Below are density and mean nearest-neighbour distance for 9 crystals of three elements. All values come from PET-OMat-S calculations run in UPET.

| crystal | structure | density (g/cm³) | mean nearest-neighbour distance (Å) |
|---|---|---|---|
| Fe9CoPd2 | P4/mmm | 8.57 | 2.5136 |
| InCu4Bi | F-43m | 9.69 | 2.7384 |
| CeMn2Ge2 | I4/mmm | 7.58 | 2.5708 |
| CoIrMo2 | P3m1 | 12.83 | 2.6135 |
| VCrS4 | Cmmm | 3.62 | 2.3181 |
| LiFeAs | P4/nmm | 5.26 | 2.4766 |
| YGaN2 | R-3m | 6.34 | 2.2761 |
| ZrCrO3 | Pnma | 5.10 | 2.0433 |
| VSi5C6 | P-4m2 | 3.41 | 1.9012 |

In general, the density increases with the mean nearest-neighbour distance, though not in every case. InCu4Bi and CoIrMo2 go against this. InCu4Bi has the larger mean nearest-neighbour distance (2.7384 Å against 2.6135 Å), yet its density, 9.69 g/cm³, is lower than that of CoIrMo2, 12.83 g/cm³. At 12.83 g/cm³, the density of CoIrMo2 is the highest in the table. At 3.41 g/cm³, that of VSi5C6 is the lowest.